### Calculated work function and density of states near the Fermi level of films with (10-10) faces

Calculations with SIESTA at the RPBE level furnish the work function and density of states near the Fermi level of the 7 films with (10-10) faces collected in the following table. The geometries used here are those obtained from an earlier relaxation with PBEsol.

| crystal | crystal structure | film | work function (eV) | DOS within 0.2 eV of the Fermi level (states/eV per atom) |
|---|---|---|---|---|
| Ta6Nb3P2N7(10-10) | – | 14 Å, P at the surface | 4.79 | 0.34 |
| Ta6Nb3C2N7(10-10) | – | 14 Å, C at the surface | 4.28 | 0.31 |
| Ta2NbN3(10-10) | – | 14 Å, N at the surface | 4.26 | 0.39 |
| CoCuSn2(10-10) | P-3m1 | 6.9 Å | 3.91 | 0.67 |
| HfTiN2(10-10) | P-3m1 | 7.9 Å | 3.53 | 0.39 |
| Li5Mg(10-10) | P-62m | 13.7 Å | 2.30 | 0.53 |
| NaLi6Sc(10-10) | R-3m | 5.8 Å | 2.06 | 0.86 |

The density of states near the Fermi level is highest for NaLi6Sc(10-10), with 0.86 states/eV per atom, and lowest for Ta6Nb3C2N7(10-10), with 0.31 states/eV per atom. The density of states near the Fermi level and the work function broadly move in opposite directions: where the one is higher, the other is usually smaller. Compare Ta6Nb3P2N7(10-10) with Ta6Nb3C2N7(10-10). With 0.34 states/eV per atom against 0.31 states/eV per atom, Ta6Nb3P2N7(10-10) has a higher density of states near the Fermi level, yet its work function of 4.79 eV is larger than the 4.28 eV of Ta6Nb3C2N7(10-10).